## Crystals of space group C2 that contain tin compared by volume per atom, density, band gap and formation energy

Calculations with PBEsol in GPAW give the volume per atom, density, band gap and formation energy of 14 crystals of space group C2 that contain tin, collected in the table below.

| crystal | volume per atom (Å³) | density (g/cm³) | band gap (eV) | formation energy (eV/atom) |
|---|---|---|---|---|
| Si3SnO8 | 15.363 | 2.981 | 3.534 | -2.41 |
| Si2GeSnO8 | 15.207 | 3.417 | 3.396 | -2.12 |
| Ge2SnS6 | 23.922 | 3.519 | 1.433 | -0.28 |
| SnC3O8 | 9.374 | 4.173 | 2.963 | -1.11 |
| Zn4SiSn3As8 | 24.095 | 5.363 | 0.000 | -0.12 |
| Tl2CuAgSn4P8 | 24.173 | 5.593 | 0.000 | 0.01 |
| Cd4Ge3SnAs8 | 25.703 | 5.595 | 0.000 | -0.06 |
| Zn2Cu4GeSnSe8 | 22.120 | 5.668 | 0.000 | -0.35 |
| Zn2SnPbSb2As2 | 28.462 | 6.199 | 0.000 | 0.00 |
| In4CuAuSn4 | 23.592 | 8.408 | 0.000 | -0.08 |
| In4AgAuSn4 | 24.406 | 8.430 | 0.000 | -0.07 |
| In4NiAuSn4 | 22.998 | 8.591 | 0.000 | -0.14 |
| InAu4Sn | 19.360 | 14.601 | 0.000 | -0.12 |
| CdAu10Sn | 17.794 | 17.115 | 0.000 | -0.08 |

- Looking at volume per atom alone, Zn2SnPbSb2As2 leads with 28.462 Å³, and SnC3O8 trails with 9.374 Å³.
- Where the volume per atom is larger, the formation energy is mostly higher too.
- Not every pair fits. With a volume per atom of 23.922 Å³, Ge2SnS6 is ahead of CdAu10Sn at 17.794 Å³, but its formation energy of -0.28 eV/atom is lower than the -0.08 eV/atom of CdAu10Sn.
- The 3 crystals that contain oxygen have a mean volume per atom of 13.315 Å³, the others one of 23.330 Å³.

Whether all of these crystals can be made is a question such calculations do not answer, and a few exist only on paper.